## Mean nearest-neighbour distance and surface energy of films that contain rhodium

Calculation setup: MACE-MPA-0, code MACE. The table gives mean nearest-neighbour distance and surface energy for 14 films that contain rhodium.

```
crystal,crystal structure,film,mean nearest-neighbour distance (Å),surface energy (J/m²)
RhO2(110),rutile,6.3 Å,1.95,0.79
RhIrO4(010),Cmmm,12.7 Å,1.97,0.80
RhB(10-10),NiAs type,8.7 Å,2.10,2.63
MnRhP4(110),P2/m,9.7 Å,2.24,1.04
Co2Rh(010),Immm,3.6 Å,2.40,2.28
TiAlCoRh(110),P4mm,8.5 Å,2.50,1.83
CuRh2(101),I4/mcm,3.7 Å,2.51,1.41
LaRhSi(001),P2_13,9.5 Å,2.52,1.18
Al3Rh(11-20),P-6m2,8.7 Å,2.52,1.34
AlRh(110),CsCl type,12.7 Å,2.56,1.85
CoPt2Rh(010),C2/m,6.7 Å,2.59,2.12
BaRh2As2(101),I4/mmm,3.8 Å,2.61,0.81
ThRh2(10-10),P6_3/mmc,4.0 Å,2.66,1.41
PtRh(101),P4/mmm,20.3 Å,2.75,1.79
```

Mean nearest-neighbour distance ranges from 1.95 Å for RhO2(110) to 2.75 Å for PtRh(101). There is no discernible trend of mean nearest-neighbour distance with surface energy among these entries. The surface energy of RhIrO4(010) (0.80 J/m²) is close to that of BaRh2As2(101) (0.81 J/m²). Their mean nearest-neighbour distance values, 1.97 Å and 2.61 Å, are not.